**Calculated distance to the site's neighbours and change in volume per atom for point defects in crystals that contain antimony**

Below are calculated distance to the site's neighbours and change in volume per atom for 12 point defects in crystals that contain antimony. Method: PBE, program: VASP 6.6.1.

```
crystal      crystal structure                                            defect  mean distance to neighbours (Å)  change in volume (%)
CoSb3                     Im-3                                            25% Ru                            2.618                 2.313
AlGa3Sb4                   R3m                        Ti-doped, cell of 32 atoms                            2.719                 0.540
Cu3SbSe4                 I-42m                                          16.7% Cd                            2.672                 5.222
Al4SbAs3                   R3m                         P-doped, cell of 32 atoms                            2.441                -0.764
GaSb               zinc blende                                          6.25% Se                            2.659                 0.023
In4Sb2AsP                  R3m  25% Si, −0.5% biaxial strain in the (0001) plane                            2.611                -4.260
In4SbAs3                  Amm2                                          8.33% Si                            2.630                -0.397
RuSbAs                  Pmn2_1     25% Mn, −1% biaxial strain in the (010) plane                            2.551                -0.251
AlBSb2                   P-4m2                                          12.5% Zn                            2.658                 2.294
Al4In4SbAs7                 Pm                        Se-doped, cell of 32 atoms                            2.720                 1.135
Ru2SbP                  Pmn2_1                                            25% Se                            2.611                 4.852
ScAlSb2                    R3m                        Mg-doped, cell of 28 atoms                            2.850                -0.528
```

Change in volume per atom and distance to the site's neighbours show no clear connection in this set of crystals. The distance to the site's neighbours hardly differs between CoSb3 with 25% Ru (2.618 Å) and In4Sb2AsP with 25% Si (2.611 Å), yet the change in volume per atom does: 2.313 % against -4.260 %. Of all the crystals here, P-doped Al4SbAs3 has the smallest distance to the site's neighbours, 2.441 Å, and Mg-doped ScAlSb2 the largest, 2.850 Å. Averaged over the 5 crystals that contain arsenic, the distance to the site's neighbours is 2.591 Å. For the rest it is 2.684 Å.